The table lists the calculated effective electron mass, band gap and effective hole mass of 7 crystals that contain magnesium, obtained at the GLLB-SC level with GPAW. The calculations started from structures that had already been relaxed with PBE. The mean atomic mass in the table was not a result of the calculations. It followed directly from the chemical formula.

```
crystal       structure  mean atomic mass (u)  electron mass (mₑ)  band gap (eV)  hole mass (mₑ)
Ba2MgF6           P-3m1                 45.88               0.557         10.646             2.4
MgCO3              R-3c                 16.86               1.764          8.459             3.6
MgZnSiGeN4           P1                 30.80               0.285          4.542             1.4
MgGeN2             R-3m                 31.24               0.455          4.056             0.8
MgCd3Se2S2         Cmm2                 72.95               0.178          2.452             0.5
BaSrMg4Bi4        P-3m1                115.81               0.069          1.317             0.2
MgSnPb4Se4S2       P2/m                112.65               0.224          0.461             0.1
```

Broadly, the crystals with the larger effective electron masses were also those with the larger effective hole masses. Not every pair followed this tendency. MgGeN2 had the larger effective electron mass (0.455 mₑ against 0.285 mₑ for MgZnSiGeN4), yet its effective hole mass was smaller: 0.8 mₑ against 1.4 mₑ. The largest effective electron mass belonged to MgCO3 (1.764 mₑ), the smallest to BaSrMg4Bi4 (0.069 mₑ). The calculations left open whether all of these crystals could be made. A few existed only as predictions on paper.